# Crystals of four elements: mean nearest-neighbour distance and band gap

Tabulated are calculated mean nearest-neighbour distance and band gap (PBE+D3(BJ), CP2K 2026.2) for 10 crystals of four elements.

```json
[
  {"crystal": "LaBiS2O", "structure": "P4/nmm", "mean nearest-neighbour distance (Å)": 2.5353, "band gap (eV)": 0.76},
  {"crystal": "Cu2ZnSnSe4", "structure": "I-42m", "mean nearest-neighbour distance (Å)": 2.4344, "band gap (eV)": 0.00},
  {"crystal": "Al4Te2SeS", "structure": "P3m1", "mean nearest-neighbour distance (Å)": 2.5160, "band gap (eV)": 0.90},
  {"crystal": "Cd6Te4SeS", "structure": "P3", "mean nearest-neighbour distance (Å)": 2.6825, "band gap (eV)": 0.39},
  {"crystal": "Ga3InAs2P2", "structure": "Amm2", "mean nearest-neighbour distance (Å)": 2.4285, "band gap (eV)": 0.42},
  {"crystal": "Bi2TeSeS", "structure": "R3m", "mean nearest-neighbour distance (Å)": 2.9599, "band gap (eV)": 0.20},
  {"crystal": "AlB7P2N6", "structure": "Pm", "mean nearest-neighbour distance (Å)": 1.5937, "band gap (eV)": 0.00},
  {"crystal": "AlGaIn2O4", "structure": "P-3m1", "mean nearest-neighbour distance (Å)": 2.0551, "band gap (eV)": 0.00},
  {"crystal": "Cs2KTeH", "structure": "P4/mmm", "mean nearest-neighbour distance (Å)": 3.0787, "band gap (eV)": 1.58},
  {"crystal": "AlGa6As4N3", "structure": "R3m", "mean nearest-neighbour distance (Å)": 2.1727, "band gap (eV)": 0.00}
]
```

The mean nearest-neighbour distance is largest for Cs2KTeH, at 3.0787 Å, and smallest for AlB7P2N6, at 1.5937 Å. Band gap and mean nearest-neighbour distance tend to increase together across the table. One departure: Al4Te2SeS exceeds Bi2TeSeS in band gap (0.90 eV against 0.20 eV), while its mean nearest-neighbour distance of 2.5160 Å is smaller than the 2.9599 Å of Bi2TeSeS. Band gaps from PBE+D3(BJ) are usually smaller than measured ones.